Maximum atomic spin moment and volume per atom across crystals that contain molybdenum

This table lists 9 crystals that contain molybdenum. For each one it gives the maximum atomic spin moment and volume per atom. All values were calculated with vdW-DF-cx in SIESTA.

\begin{tabular}{lrr}
\hline
crystal & max. spin moment of an atom (μB) & volume per atom (Å³) \\
\hline
RuMo (CsCl type) & 0.0 & 14.780 \\
Nb3MoS8 (P-6m2) & 0.0 & 18.819 \\
CoW6Mo (P-6m2) & 0.3 & 15.361 \\
ReMoTe4 (P-6m2) & 0.4 & 24.952 \\
VMoS4 (P-6m2) & 0.8 & 17.239 \\
MoP2 (Pa-3) & 1.5 & 17.574 \\
VMoCl6 (P-31m) & 1.7 & 23.651 \\
VMoBr6 (P-31m) & 1.8 & 27.468 \\
VMoI6 (P-31m) & 2.1 & 34.034 \\
\hline
\end{tabular}

- Which crystal has the largest volume per atom? That's VMoI6, at 34.034 Å³. The smallest belongs to RuMo, at 14.780 Å³.
- Now compare the maximum atomic spin moment with the volume per atom. A larger maximum atomic spin moment mostly comes with a larger volume per atom.
- Here's an exception. The maximum atomic spin moment of VMoS4, 0.8 μB, is larger than the 0.0 μB of Nb3MoS8. Even so, the volume per atom of VMoS4 is smaller: 17.239 Å³, where Nb3MoS8 has 18.819 Å³.
- Split the table. The 4 crystals that contain vanadium have a mean volume per atom of 25.598 Å³. The others have 18.297 Å³.
- Follow one element down its group: VMoCl6 23.651 Å³, VMoBr6 27.468 Å³, VMoI6 34.034 Å³. The volume per atom increases at every step.